Volume per atom and maximum atomic spin moment calculated for crystals that contain titanium

The following table reports calculated volume per atom and maximum atomic spin moment for 7 crystals that contain titanium, obtained with revTPSS in VASP. The column for the mean atomic mass contains values derived from the chemical formulae, not from the calculations.

```
crystal,mean atomic mass (u),volume per atom (Å³),max. spin moment of an atom (μB)
TiNbCrN3 (P3m1),39.1,9.7,2.46
TiV2WO8 (Pm),38.5,10.6,1.53
TiCo (CsCl type),53.4,12.9,1.01
KHf2TiO6 (Amm2),54.0,13.7,0.88
LiTiTe2 (P-3m1),77.5,22.9,0.75
Ti3Al3Ru2 (Pmm2),53.3,14.7,0.29
TiMo (P4/mmm),71.9,16.0,0.24
```

The largest maximum atomic spin moment in the table belongs to TiNbCrN3 (2.46 μB) and the smallest maximum atomic spin moment to TiMo (0.24 μB). A larger volume per atom is, for most of the crystals, accompanied by a smaller maximum atomic spin moment. This trend is not without exceptions. LiTiTe2 has a larger volume per atom than Ti3Al3Ru2 (22.9 Å³ against 14.7 Å³), yet its maximum atomic spin moment is larger (0.75 μB against 0.29 μB).